Calculations with MACE-MPA-0 in MACE 0.3.16 provided the change in volume per atom and distance to the site's neighbours of the 19 point defects in crystals that contain silicon in the table.

| crystal | crystal structure | defect | change in volume (%) | mean distance to neighbours (Å) |
|---|---|---|---|---|
| RuSi | P2_13 | Co-doped, cell of 32 atoms | -1.0 | 2.66 |
| Si | I-43m | 4.35% P | -1.6 | 2.36 |
| LaSi | Pnma | 25% In | 8.1 | 2.74 |
| Si2N2O | Cmc2_1 | Nb-doped, cell of 40 atoms | 3.0 | 1.94 |
| Si2Ge3Sn | Cm | 16.7% P | -1.9 | 2.45 |
| LaScSi2O7 | C2 | 7.14% N | 1.0 | 1.68 |
| CaSi2 | R-3m | 25% Al | 5.2 | 2.37 |
| Zr3SiO8 | P-43m | Hf-doped, cell of 48 atoms | 1.6 | 2.00 |
| Si2Ge3Sn2C | R3m | Bi-doped, cell of 32 atoms | 2.4 | 2.70 |
| ZrSi | Pnma | 12.5% Al, −1.6% biaxial strain in the (001) plane | 0.7 | 2.72 |
| TiFe4Si3 | P4/mmm | Sb-doped, cell of 32 atoms | 2.8 | 2.48 |
| Si3Ge | R3m | P-doped, +4.5% biaxial strain in the (0001) plane, cell of 28 atoms | -0.7 | 2.45 |
| SnGeSiC | P3m1 | 25% B | 1.4 | 1.94 |
| V3Si | Pm-3n | 12.5% Zn | 0.8 | 2.63 |
| NiSi | P2_13 | 6.25% Sn | 3.0 | 2.56 |
| GaNi6Si | P4/mmm | Co-doped, cell of 32 atoms | 0.0 | 2.53 |
| SiGe | P3m1 | 12.5% Sb | 3.5 | 2.69 |
| Si3Ge3N8 | C2 | 6.25% O | 1.1 | 1.91 |
| TiNiSi4 | P4/mmm | Cu-doped, cell of 24 atoms | 0.8 | 2.42 |

The largest distance to the site's neighbours in the table is found for LaSi with 25% In, with 2.74 Å. The smallest distance to the site's neighbours is that of LaScSi2O7 with 7.14% N, with 1.68 Å. The data give no indication of a systematic dependence of the distance to the site's neighbours on the change in volume per atom. The 3 crystals that contain oxygen have a mean distance to the site's neighbours of 1.87 Å, compared with 2.48 Å for the others.